We calculate the maximum shift of a host atom and defect formation energy of 12 hydrogen interstitials with PBEsol in VASP 6.6.1 and collect the values in the table below.

\begin{tabular}{lrrrr}
\hline
crystal & crystal structure & defect & max. shift of a host atom (Å) & defect formation energy (eV) \\
\hline
MgGeO3 & R-3 & H interstitial, cell of 41 atoms & 0.43 & 2.472 \\
Al4As3P & P-43m & H interstitial, cell of 33 atoms & 0.54 & 1.864 \\
CdS & zinc blende & H interstitial, cell of 33 atoms & 0.46 & 1.645 \\
Mg2TiSnO6 & R3 & H interstitial, cell of 41 atoms & 0.23 & 1.349 \\
CuH & wurtzite & H interstitial, cell of 49 atoms & 0.38 & 1.248 \\
AlAuO2 & P6\_3/mmc & H interstitial, cell of 33 atoms & 0.09 & 1.060 \\
InGaZnO4 & R3m & H interstitial, cell of 29 atoms & 0.42 & 0.940 \\
KReO4 & I4\_1/a & H interstitial, cell of 25 atoms & 0.39 & 0.905 \\
KHgAs & P6\_3/mmc & H interstitial, cell of 25 atoms & 0.11 & 0.711 \\
Al & hcp & H interstitial, cell of 49 atoms & 0.05 & 0.569 \\
MgGaN & P4/nmm & H interstitial, cell of 25 atoms & 0.30 & 0.339 \\
LuH2 & fluorite & H interstitial, cell of 25 atoms & 0.05 & -0.346 \\
\hline
\end{tabular}

The table shows a tendency for the defect formation energy to increase with the maximum shift of a host atom. Compare the H interstitial in InGaZnO4 with the H interstitial in Mg2TiSnO6: the H interstitial in InGaZnO4 has the larger maximum shift of a host atom (0.42 Å versus 0.23 Å) but the lower defect formation energy (0.940 eV versus 1.349 eV). The defect formation energy peaks at 2.472 eV for the H interstitial in MgGeO3 and bottoms out at −0.346 eV for the H interstitial in LuH2. We treat the defects as neutral and take the pure elements as the source and sink of exchanged atoms.